**Calculated values of minimum direct gap and volume per atom for crystals that contain aluminium**

Calculated minimum direct gap and volume per atom of 17 crystals that contain aluminium are collected in the table. All values were obtained with optB88-vdW in SIESTA.

\begin{tabular}{lrr}
\hline
crystal & minimum direct gap (eV) & volume per atom (Å³) \\
\hline
ScAlO3 (R32) & 4.457 & 10.32 \\
SrHfAl2O6 (R32) & 3.690 & 10.46 \\
LaScAl2O6 (R32) & 3.748 & 10.55 \\
InAlN2 (R-3m) & 1.896 & 10.96 \\
ScAlInN3 (P3m1) & 2.288 & 11.13 \\
LuAlO3 (R32) & 4.148 & 11.33 \\
AlGa2N3 (P3m1) & 2.273 & 11.49 \\
AlAgW2O8 (P2/c) & 2.255 & 11.80 \\
Sr2NbAlO6 (Fm-3m) & 2.924 & 12.12 \\
Al2GaInN4 (Pm) & 1.694 & 12.26 \\
Y3AlN4 (Cm) & 1.823 & 15.93 \\
AlGa2P3 (P6\_3mc) & 1.495 & 21.33 \\
NaLiAl2S4 (C222\_1) & 3.427 & 22.19 \\
Al3InAs4 (P-43m) & 1.212 & 25.12 \\
AlSe (R3m) & 1.920 & 25.93 \\
AlInSbP (Pmm2) & 0.165 & 28.35 \\
Al3InSb4 (P-43m) & 0.789 & 31.87 \\
\hline
\end{tabular}

Where the volume per atom is larger, the minimum direct gap is usually smaller. NaLiAl2S4 departs from this trend. Its volume per atom is larger than that of InAlN2 (22.19 Å³ against 10.96 Å³), yet its minimum direct gap is larger (3.427 eV against 1.896 eV). The 6 crystals that contain oxygen have a mean volume per atom of 11.10 Å³, compared with 19.69 Å³ for the others. The volume per atom of ScAlInN3 (11.13 Å³) is close to that of LuAlO3 (11.33 Å³), whereas their minimum direct gap differs clearly, 2.288 eV compared with 4.148 eV.